Calculated volume per atom, effective electron mass and formation energy of crystals that contain niobium

For 13 crystals that contain niobium, the volume per atom, effective electron mass and formation energy were computed with PBE using the unnamed code, and the results are given in the table. Whether every one of these crystals can actually be made is not settled by such calculations. Some are known only on paper.

| crystal | volume per atom (Å³) | electron mass (mₑ) | formation energy (eV/atom) |
|---|---|---|---|
| K4NbSbO6 (P3) | 18.1 | 1.70 | -1.8127 |
| NbCu3Se4 (P-43m) | 23.4 | 1.10 | -0.5268 |
| Sr3CaNb2O9 (P-3m1) | 14.6 | 0.78 | -2.9127 |
| LiNbSbHO6 (R3) | 9.9 | 0.96 | -1.6890 |
| KNbO3 (R3m) | 13.4 | 0.94 | -2.5254 |
| Li2Nb2PbO7 (I4/mmm) | 12.2 | 0.45 | -2.3189 |
| Sr2NbBiO6 (Amm2) | 23.9 | 1.36 | -2.4194 |
| SrLi2Nb2O7 (I4/mmm) | 12.1 | 0.43 | -2.6844 |
| LiNbAgSbO6 (R3) | 11.7 | 0.64 | -1.6948 |
| Nb2Pd3Se8 (Pbam) | 24.3 | 0.56 | -0.6416 |
| NbAu3Se3S (R3m) | 28.1 | 0.21 | -0.3697 |
| NbSb2AsO10 (Amm2) | 15.9 | 0.48 | -1.4235 |
| ScNbO4 (Cmmm) | 12.1 | 0.88 | -3.0241 |

Within this set, the formation energy does not follow the effective electron mass in any recognizable way. Among these crystals, K4NbSbO6 shows the largest effective electron mass (1.70 mₑ), while NbAu3Se3S shows the smallest (0.21 mₑ).